# Calculated electron affinity and minimum direct gap of films that contain oxygen

Each row of the table corresponds to one of 7 films that contain oxygen and gives its electron affinity and minimum direct gap. The values were calculated with LDA using SIESTA. The geometries come from an earlier relaxation with HSE06 and were kept as they were for the present calculations.

```
crystal            crystal structure    film  electron affinity (eV)  minimum direct gap (eV)
HfO2(101)                   P4_2/nmc   8.8 Å                   2.992                    4.225
ScHfTaO6(100)                 P4_2nm   9.6 Å                   4.390                    3.482
ZrGeO4(101)                   I4_1/a   8.8 Å                   2.994                    3.299
SrO2(100)                       Cmcm  10.3 Å                   1.096                    2.845
TaGaO4(001)                     P2/c   7.4 Å                   4.165                    2.840
K2Ge2Pb2O7(10-10)                P-3  15.0 Å                   2.280                    2.392
ZnGeO3(001)                     Pnma   5.0 Å                   5.039                    1.902
```

There is no evident connection between the electron affinity and the minimum direct gap of the crystals listed here. Among the crystals listed, the largest minimum direct gap belongs to HfO2(101) (4.225 eV) and the smallest minimum direct gap to ZnGeO3(001) (1.902 eV).